### Calculated gap between filled and empty levels and substitution energy of point defects in crystals that contain bromine

The table lists the gap between filled and empty levels and substitution energy of 19 point defects in crystals that contain bromine. All values come from calculations with PBEsol in Quantum ESPRESSO 7.5.

| crystal | crystal structure | defect | gap between filled and empty levels (eV) | substitution energy (eV) |
|---|---|---|---|---|
| RbBr | rock salt | I-doped, cell of 32 atoms | 4.08 | 0.51 |
| KBr | CsCl type | Cl-doped, cell of 32 atoms | 4.03 | −0.21 |
| LiH2BrO | Cmcm | I-doped, cell of 40 atoms | 4.02 | 0.66 |
| KZn2BBr2O3 | R32 | Cd-doped, cell of 63 atoms | 3.60 | 0.83 |
| KBrO3 | R3m | Rb-doped, cell of 35 atoms | 3.55 | −0.03 |
| Ca6As2Br3Cl3 | P-4m2 | I-doped, cell of 28 atoms | 1.49 | 1.06 |
| Ba2BrClF2 | P4mm | O-doped, cell of 24 atoms | 0.98 | 2.84 |
| Mg3Br4F2 | I4/mmm | S-doped, cell of 36 atoms | 0.79 | 2.28 |
| CaBr2 | Pnnm | Se-doped, cell of 24 atoms | 0.73 | 2.66 |
| BaSrBrN | R3m | C-doped, cell of 28 atoms | 0.21 | 3.84 |
| Cs2PdBr4 | P4/mmm | S-doped, cell of 28 atoms | 0.10 | 2.06 |
| MgIBr | – | S-doped, sheet, cell of 36 atoms | 0.00 | 1.74 |
| AgBr | rock salt | Zn-doped, cell of 32 atoms | 0.00 | 0.23 |
| CsGeBr3 | R3m | Al-doped, cell of 35 atoms | 0.00 | −0.42 |
| Ag2BrCl | P3m1 | Zn-doped, cell of 36 atoms | 0.00 | 0.08 |
| Ge2PBr | – | C-doped, sheet, cell of 32 atoms | 0.00 | 2.34 |
| Cu4BrCl3 | P3m1 | S-doped, cell of 32 atoms | 0.00 | 0.15 |
| LiBr | rock salt | S-doped, cell of 32 atoms | 0.00 | 2.96 |
| InBr | Cmcm | Pb-doped, cell of 24 atoms | 0.00 | 0.69 |

Averaged over the 3 crystals that contain potassium, the gap between filled and empty levels is 3.73 eV. The remaining crystals average 0.78 eV. The table reveals no clear link between the substitution energy and the gap between filled and empty levels.

The defects considered are neutral. Their energies take the pure elements as the reservoir for exchanged atoms.